# Record of Fermi velocity, density of states near the Fermi level, maximum atomic spin moment and degree of spin polarisation near the Fermi level for crystals of two elements

For 9 crystals of two elements, the Fermi velocity, density of states near the Fermi level, maximum atomic spin moment and degree of spin polarisation near the Fermi level were calculated with vdW-DF-C09 using SIESTA 5.4.2. The results are tabulated below. Structures used here came from an earlier relaxation with PBEsol.

```
crystal,mean Fermi velocity (×10⁵ m/s),DOS within 0.2 eV of the Fermi level (states/eV per atom),max. spin moment of an atom (μB),degree of spin polarisation (%)
AlRu3 (Fm-3m),2.1,0.988,0.8,3
GaRu3 (Fm-3m),2.3,0.913,0.9,13
MnPt3 (Cu3Au type),4.1,0.817,3.8,28
GaFe3 (Fm-3m),2.6,0.810,2.3,40
NiPt (P4/mmm),3.1,1.517,0.7,47
NiAu (C2/m),2.2,1.224,0.4,58
CoPt (WC type),3.6,0.998,1.9,65
CoAg3 (Cmmm),3.8,0.836,1.7,65
Co3Au (Cu3Au type),3.3,1.112,1.6,76
```

In most cases, a crystal with a higher density of states near the Fermi level showed a smaller maximum atomic spin moment. Against this tendency, the maximum atomic spin moment of CoPt (1.9 μB) was larger than that of GaRu3 (0.9 μB), even though CoPt had the higher density of states near the Fermi level (0.998 states/eV per atom against 0.913 states/eV per atom).